This table collects calculated densities of states near the Fermi level for 7 crystals of four elements, obtained with PW91 as implemented in FLEUR MaX-R8.1. All calculations use structures relaxed beforehand with PBEsol. From the formula alone follows the mean atomic mass, so this column is not a calculated result.

```
crystal      structure  DOS within 0.2 eV of the Fermi level (states/eV per atom)  mean atomic mass (u)
CuAg3Au2Sn2         Pm                                                       0.27                   127
NiAg4PdSn2          Pm                                                       0.43                   104
Nb3AlPtMo3        Pmm2                                                       1.14                    99
ZrHfMo2N4         Pmm2                                                       0.59                    65
ZrHf2Ti2N5        Imm2                                                       0.35                    61
La2NiSiS6       P4/mmm                                                       0.30                    56
Ti2VC2N           I4mm                                                       0.43                    31
```

Among these crystals, the highest density of states near the Fermi level belongs to Nb3AlPtMo3, at 1.14 states/eV per atom, and the lowest to CuAg3Au2Sn2, at 0.27 states/eV per atom. No clear connection between density of states near the Fermi level and mean atomic mass appears in these data.

Some of these crystals exist only on paper, and calculations like these cannot tell which of them can be made.